I calculated the formation energy and density of 11 crystals of space group Cm with revTPSS in VASP, and the table below lists the results. Mean atomic masses follow from the formulas and are given here only for comparison.

```
crystal      mean atomic mass (u)  formation energy (eV/atom)  density (g/cm³)
Y2AlGa3N6                    41.5                     -0.8750            5.309
Pb2TeSe                     155.2                     -0.4349            8.070
Y2Sc3AlN6                    35.3                     -1.6712            4.771
SiGe4Sn5                     91.2                      0.0587            5.339
Pb2SeS                      131.4                     -0.5170            7.806
Al2Ga2InSb5                  91.7                     -0.0748            5.044
Y2AlIn3N6                    52.8                     -0.6201            6.828
Pb6Te2Se3S                  147.3                     -0.4508            7.972
Ge4SnTe4Se                   99.9                     -0.1721            6.167
Mg2TeS                       52.1                     -1.1496            3.101
Pb6TeSe3S2                  139.3                     -0.4841            7.914
```

I see the density and the mean atomic mass rising together in most cases: a crystal with a higher density usually has a higher mean atomic mass. Y2AlIn3N6 does not fit this: its density is higher than that of Al2Ga2InSb5 (6.828 g/cm³ against 5.044 g/cm³), yet its mean atomic mass is lower (52.8 u against 91.7 u). Its heavier atoms would make Al2Ga2InSb5 denser than Y2AlIn3N6, but the larger volume per atom of Al2Ga2InSb5, 30.191 Å³ against 12.835 Å³, reverses this. Y2AlGa3N6 and SiGe4Sn5 are almost equal in density, at 5.309 g/cm³ and 5.339 g/cm³. Their mean atomic masses, 41.5 u and 91.2 u, are not.